This table covers 6 crystals that contain nitrogen. It shows estimated Vickers hardness, Debye temperature and minimum optical phonon frequency. These were computed with PBEsol+D3(BJ), using SIESTA.

| crystal | structure | estimated Vickers hardness (GPa) | elastic Debye temperature (K) | min. optical phonon at Γ (cm⁻¹) |
|---|---|---|---|---|
| Ga3AsPN | Imm2 | 7.8 | 402.95 | 68 |
| GaN | wurtzite | 15.2 | 597.96 | 128 |
| AlGaPN | R3m | 8.6 | 512.68 | 112 |
| In3AsPN | Imm2 | 4.5 | 269.78 | 40 |
| Al2PN | P3m1 | 8.1 | 596.06 | 140 |
| Al3P2N | P3m1 | 7.4 | 563.51 | 83 |

Minimum optical phonon frequency and Debye temperature tend to go together. Where the minimum optical phonon frequency is higher, the Debye temperature is usually higher too. The tendency does not hold for AlGaPN and Al3P2N. The minimum optical phonon frequency is 112 cm⁻¹ for AlGaPN and 83 cm⁻¹ for Al3P2N. The Debye temperature is 512.68 K for AlGaPN and 563.51 K for Al3P2N, so lower for AlGaPN. The mean Debye temperature is 557.42 K for the 3 crystals that contain aluminium, and 423.56 K for the others. The Debye temperature ranges from 269.78 K for In3AsPN to 597.96 K for GaN.